### Formation energy and density of crystals of space group P4/mmm

Below are formation energy and density for 8 crystals of space group P4/mmm. All numbers come from PBE calculations run in Quantum ESPRESSO.

\begin{tabular}{lrr}
\hline
crystal & formation energy (eV/atom) & density (g/cm³) \\
\hline
Ni4CuAgSn2 & -0.07 & 9.5 \\
Mn2FeCo9 & 0.07 & 8.6 \\
YGa5Co & -0.46 & 6.8 \\
LiTi2BiO6 & -2.34 & 5.8 \\
RbYV2O6 & -2.52 & 5.4 \\
CrWO6 & -1.62 & 5.3 \\
K2GaAuI6 & -0.82 & 4.7 \\
SrCaAl2O6 & -2.59 & 4.2 \\
\hline
\end{tabular}

The formation energy ranges from -2.59 eV/atom for SrCaAl2O6 to 0.07 eV/atom for Mn2FeCo9. Broadly, where the formation energy is higher, the density is higher too. K2GaAuI6 and LiTi2BiO6 go against this: K2GaAuI6 has the higher formation energy (-0.82 eV/atom against -2.34 eV/atom), yet its density is lower, 4.7 g/cm³ against 5.8 g/cm³. Splitting the table, the 4 crystals that contain oxygen give a mean formation energy of -2.27 eV/atom, and the remaining ones -0.32 eV/atom.